Crystals that contain oxygen: Fermi velocities

Below are 6 crystals that contain oxygen with their Fermi velocities, calculated with revPBE using SIESTA 5.4.2. All structures had been relaxed with PBE before these calculations. The mean atomic mass comes straight from the formula, not from the calculations.

| crystal | structure | mean Fermi velocity (×10⁵ m/s) | mean atomic mass (u) |
|---|---|---|---|
| AuSbO2 | R-3m | 3.53 | 88 |
| VAuO2 | R-3m | 3.08 | 70 |
| CoPtSeO | R3m | 2.99 | 87 |
| AuBO2 | R-3m | 2.63 | 60 |
| LiNiO2 | R-3m | 1.58 | 24 |
| LiMnO2 | R-3m | 1.45 | 23 |

As a rule, a higher mean atomic mass comes with a higher Fermi velocity here, with some exceptions. Compare CoPtSeO and VAuO2. The mean atomic mass is 87 u for CoPtSeO and 70 u for VAuO2, so CoPtSeO has the higher mean atomic mass. Still, its Fermi velocity of 2.99 ×10⁵ m/s is lower than the 3.08 ×10⁵ m/s of VAuO2. The 3 crystals that contain gold have a mean Fermi velocity of 3.08 ×10⁵ m/s, the rest one of 2.01 ×10⁵ m/s.